For 11 crystals that contain silicon, the transverse speed of sound, Poisson's ratio and density given here were calculated with rigid-ion Morse, using LAMMPS.

```
crystal,structure,transverse speed of sound (km/s),Poisson's ratio,density (g/cm³)
Zr6SiGeO16,C2,4.56,0.296,5.603
ZrTiSiSnO8,P-1,4.81,0.291,5.285
TiZnNi3SiO8,R3m,4.07,0.290,5.263
Zr2TiSiO8,I-4,4.52,0.315,5.105
MgZn3Si2Ge2O12,P1,2.95,0.252,4.322
Mg4SiGe2SnO12,P1,3.54,0.311,4.299
MgZnSiO4,C2/m,3.49,0.313,4.077
Mg4SiSnO8,C2/m,3.99,0.308,4.055
Ca2TiSiO6,P4/mmm,5.30,0.264,3.987
Mg2TiSiO6,R-3,4.60,0.311,3.697
Li2ZrSiO5,P4/nmm,5.14,0.270,3.609
```

The values of the density and of the transverse speed of sound appear largely unrelated in the present selection. Of all entries, the density is highest for Zr6SiGeO16 and lowest for Li2ZrSiO5, the values being 5.603 g/cm³ and 3.609 g/cm³ respectively.